Calculated densities of crystals of three elements

Listed below are 11 crystals of three elements together with their densities, as calculated with MACE-MPA-0 using MACE. The mean atomic mass requires no calculation, since it is determined by the formula alone.

```
crystal            mean atomic mass (u)  density (g/cm³)
LiAlSi (P4/nmm)                   20.67              2.0
Sc2CN (P4/mmm)                    28.98              3.9
Si3SnC4 (P3m1)                    31.38              4.4
GaCo3N (Pm-3m)                    52.11              8.2
YIn3O6 (R3)                       52.94              6.4
Ga3InP4 (P3m1)                    55.99              4.1
Si4Ge5Sn (Imm2)                   59.42              4.3
CrCo2Ge (Heusler)                 60.62              8.4
CsMn2P2 (I4/mmm)                  60.95              4.7
Co3NiRu4 (P4/mmm)                 79.97             10.6
TiNbRu2 (Pmma)                    85.73              9.3
```

With 10.6 g/cm³, the density of Co3NiRu4 is the highest in the table. That of LiAlSi, 2.0 g/cm³, is the lowest. The density and the mean atomic mass tend to rise together: where the density is higher, the mean atomic mass is mostly higher too.

One counterexample is GaCo3N, whose density of 8.2 g/cm³ is higher than that of Si4Ge5Sn (4.3 g/cm³). Its mean atomic mass of 52.11 u is nevertheless lower than the 59.42 u found for Si4Ge5Sn. Although its atoms are heavier, Si4Ge5Sn is the less dense of the two, because they take up more room: 22.97 Å³ per atom against 10.54 Å³ for GaCo3N. A mean density of 9.1 g/cm³ is found for the 3 crystals that contain cobalt, compared with 4.9 g/cm³ for the rest.